**Band gap and ionisation energy, calculated for sheets that contain hafnium**

Using r2SCAN+rVV10 in VASP 6.6.1, the band gap and ionisation energy were calculated for 17 sheets that contain hafnium, and the results are tabulated below. All structures were relaxed with PBE+D3(BJ) before these calculations.

```
crystal            form  band gap (eV)  ionisation energy (eV)
HfNCl      single layer            2.6                   6.416
ZrHfN2Cl2  single layer            2.4                   6.931
HfBrN          2 layers            2.2                   6.466
ZrHf4S10   single layer            1.5                   6.686
ZrHfS4         2 layers            1.4                   6.675
Hf2SnS6        2 layers            1.3                   6.863
HfSn2S6        2 layers            1.3                   7.149
Hf2SeS3        2 layers            1.1                   6.241
HfSeS          3 layers            0.9                   6.027
ZrHf3Se8   single layer            0.8                   5.832
HfSe2          4 layers            0.7                   5.789
ZrHfSe4        3 layers            0.6                   5.806
HfSn2Se6       2 layers            0.5                   6.159
HfSn3Se8       3 layers            0.5                   6.303
HfTiSe2S2  single layer            0.2                   5.698
Hf3TeS5    single layer            0.2                   5.139
Hf2TeSe3       2 layers            0.1                   5.292
```

Where the band gap is larger, the ionisation energy is mostly higher too. Compare HfNCl with HfSn2S6: the band gap is 2.6 eV against 1.3 eV, so larger for HfNCl, while the ionisation energy of HfNCl is lower, 6.416 eV against 7.149 eV.